Listed below are 9 crystals that contain silicon together with their reflectance at 589 nm and minimum direct gap. Each value comes from a calculation with r2SCAN in VASP 6.6.1.

```
crystal           structure  reflectance at 589 nm (%)  minimum direct gap (eV)
SiC2N4                Pn-3m                          7                      4.8
Zn2SiO4               I-42d                          8                      3.5
Zn4SiGeO8               I-4                          9                      3.0
SrSiO3     cubic perovskite                         10                      4.4
SiN2                   Pa-3                         15                      6.4
Ca3SiO                Pm-3m                         28                      0.2
CdSiP2                P-4m2                         30                      0.8
MgSiAs2               I-42d                         31                      1.5
MoSi2                P6_222                         55                      0.7
```

In most cases, a larger minimum direct gap goes together with a lower reflectance at 589 nm. One exception: SiN2 has a larger minimum direct gap than Zn2SiO4 (6.4 eV against 3.5 eV), while the reflectance at 589 nm of SiN2 is higher (15 % against 8 %). Taking the 4 crystals that contain oxygen as one group, their mean reflectance at 589 nm is 14 %. The remaining crystals have a mean of 28 %. Of the crystals in the table, MoSi2 has the highest reflectance at 589 nm, at 55 %, and SiC2N4 has the lowest, at 7 %.